# Calculated values of band gap, ionisation energy and electron affinity across films with (110) faces

We compute the band gap, ionisation energy and electron affinity of 17 films with (110) faces with r2SCAN, using GPAW 26.7.0, and collect the results in the table below. Before computing these values, we optimize the structures with PBEsol.

```
crystal,crystal structure,film,band gap (eV),ionisation energy (eV),electron affinity (eV)
TlCuSe2(110),I-42d,6.2 Å,0.4,5.080,4.721
YScN2(110),P4/mmm,11.7 Å,0.4,3.295,2.909
AlP(110),zinc blende,5.8 Å,0.6,5.791,5.161
InAs(110),zinc blende,8.6 Å,1.2,5.151,3.969
SrCaPBr(110),P4/mmm,6.1 Å,1.3,3.647,2.348
Cd2TeS(110),–,"9 Å, S at the surface",1.4,5.735,4.307
Cd2TeSe(110),–,"9 Å, Se at the surface",1.6,5.725,4.130
CdTe(110),–,"9 Å, Te at the surface",1.9,5.523,3.621
GaP(110),zinc blende,3.8 Å,2.2,5.847,3.695
Zn2TeSe(110),–,"8 Å, Te at the surface",2.2,5.253,3.070
Cs2PdF6(110),Fm-3m,6.3 Å,2.9,7.538,4.670
Cs2Ga2Br3Cl3(110),Fmm2,7.5 Å,3.1,5.912,2.850
AlN(110),zinc blende,9.3 Å,3.2,5.903,2.717
NaI(110),rock salt,11.3 Å,3.9,5.796,1.868
RbBr(110),rock salt,9.7 Å,4.6,5.778,1.222
CsCl(110),CsCl type,23.0 Å,5.3,5.715,0.422
LiCl(110),–,"7 Å, Li at the surface",5.9,7.118,1.181
```

Of all entries, AlP(110) shows the largest electron affinity, at 5.161 eV, while CsCl(110) shows the smallest electron affinity, at 0.422 eV. A larger band gap mostly goes with a smaller electron affinity in this set. One exception is Cs2PdF6(110): its band gap is larger than that of YScN2(110) (2.9 eV against 0.4 eV), yet its electron affinity is larger (4.670 eV against 2.909 eV). Another exception involves SrCaPBr(110) and GaP(110). Here GaP(110) shows the larger band gap, 2.2 eV against 1.3 eV, and nevertheless a larger electron affinity, 3.695 eV against 2.348 eV for SrCaPBr(110). Averaged over the 3 crystals that contain chlorine, the electron affinity is 1.484 eV. The other crystals give a mean of 3.458 eV.